**Crystals of space group Cm compared by volumes per atom**

Tabulated are calculated volumes per atom (PBEsol, the unnamed code) for 11 crystals of space group Cm. The mean atomic mass requires no calculation beyond the formula.

```
crystal    mean atomic mass (u)  volume per atom (Å³)
ScAl3O6                      22                 9.625
HfTi2NbO8                    41                12.885
BaSrTi2O6                    42                12.231
ZrHfSi2C4                    47                12.610
Cu2GeS3                      49                18.158
MgCdS2                       50                23.578
Si7Sn5                       66                25.464
W5Si6Ge4                     92                13.971
Cu2GeTe3                     97                26.360
Cd3HgSe4                    107                28.323
CdHg3Se4                    129                28.685
```

A higher mean atomic mass tends to go with a larger volume per atom. Compared with MgCdS2, W5Si6Ge4 has a higher mean atomic mass, 92 u against 50 u, but a smaller volume per atom, 13.971 Å³ against 23.578 Å³.

Extremes of volume per atom: CdHg3Se4 at 28.685 Å³ and ScAl3O6 at 9.625 Å³. The 3 crystals that contain oxygen have a mean volume per atom of 11.580 Å³, against 22.144 Å³ for the rest.